Band gap and formation energy for a set of crystals of space group P4/m that contain oxygen

This table gives calculated values of the band gap and formation energy for 6 crystals of space group P4/m that contain oxygen. The calculations used PBEsol as implemented in Quantum ESPRESSO. Unlike the other columns, the mean atomic mass is not calculated but taken from the formula of each crystal.

| crystal | band gap (eV) | formation energy (eV/atom) | mean atomic mass (u) |
|---|---|---|---|
| ZrNbPb2O6 | 0.00 | -2.29 | 69.45 |
| Sr2ZrNbO6 | 0.00 | -3.15 | 45.54 |
| Sr2HfPbO6 | 1.59 | -2.62 | 65.69 |
| Sr2HfTiO6 | 2.47 | -3.36 | 49.76 |
| Sr4ZrHf2TiO12 | 2.86 | -3.38 | 51.93 |
| Sr4ZrHf3O12 | 4.03 | -3.46 | 58.46 |

There is a tendency for the formation energy to be lower where the band gap is larger. The trend does not hold everywhere. Compared with Sr2ZrNbO6, Sr2HfPbO6 has a larger band gap (1.59 eV against 0.00 eV), but its formation energy is higher (-2.62 eV/atom against -3.15 eV/atom).